**Volume per atom and band gap computed for crystals that contain nitrogen**

Calculated volume per atom and band gap of 6 crystals that contain nitrogen (r2SCAN, the unnamed code). The mean atomic mass is not calculated but follows from the formula.

| crystal | volume per atom (Å³) | band gap (eV) | mean atomic mass (u) |
|---|---|---|---|
| Ta3N (P-3m1) | 14.72 | 0.0 | 139 |
| Ga4PN3 (I-42m) | 13.29 | 1.1 | 44 |
| TaN (P6/mmm) | 11.51 | 0.0 | 97 |
| Ta4N5 (I4/m) | 11.16 | 0.0 | 88 |
| Si3N4 (P31c) | 10.45 | 5.3 | 20 |
| Si3N4 (Fd-3m) | 8.25 | 4.0 | 20 |

Where the mean atomic mass is higher, the volume per atom is mostly larger as well. Compared with Ga4PN3, TaN has the higher mean atomic mass (97 u against 44 u), yet its volume per atom of 11.51 Å³ is smaller than the 13.29 Å³ of Ga4PN3.